The table below lists the maximum zone-centre phonon frequency without LO shift, heat capacity at 300 K and Debye temperature of 12 crystals that contain aluminium, as they were calculated with PET-OMAD-S in UPET 0.3.1.

| crystal | max. phonon at Γ, no LO shift (cm⁻¹) | isobaric heat capacity at 300 K (J/(K·mol of atoms)) | elastic Debye temperature (K) |
|---|---|---|---|
| AlB3N4 (P-43m) | 1035 | 11.18 | 1401.5 |
| AlGa2N3 (I-4m2) | 724 | 17.14 | 662.8 |
| AlB2AsP2 (I-4m2) | 687 | 18.26 | 616.5 |
| AlMo3 (Pm-3n) | 351 | 22.53 | 523.8 |
| NbAlRu2 (Heusler) | 306 | 22.77 | 500.8 |
| Y3AlC (Pm-3m) | 346 | 22.95 | 448.4 |
| AlRu (P2_13) | 397 | 22.54 | 438.9 |
| AlCl3 (R-3c) | 365 | 23.05 | 422.2 |
| Al2Cu (Cmcm) | 345 | 24.07 | 372.8 |
| Al3Ag (Cu3Au type) | 274 | 24.29 | 346.2 |
| AlPS4 (I-4) | 538 | 21.04 | 304.3 |
| Al3GaSb4 (I-42m) | 328 | 23.05 | 270.0 |

Crystals with a higher maximum zone-centre phonon frequency without LO shift tended to have a lower heat capacity at 300 K. One exception was AlCl3: its maximum zone-centre phonon frequency without LO shift was higher than that of NbAlRu2 (365 cm⁻¹ against 306 cm⁻¹), yet its heat capacity at 300 K, 23.05 J/(K·mol of atoms), was higher than the 22.77 J/(K·mol of atoms) of NbAlRu2.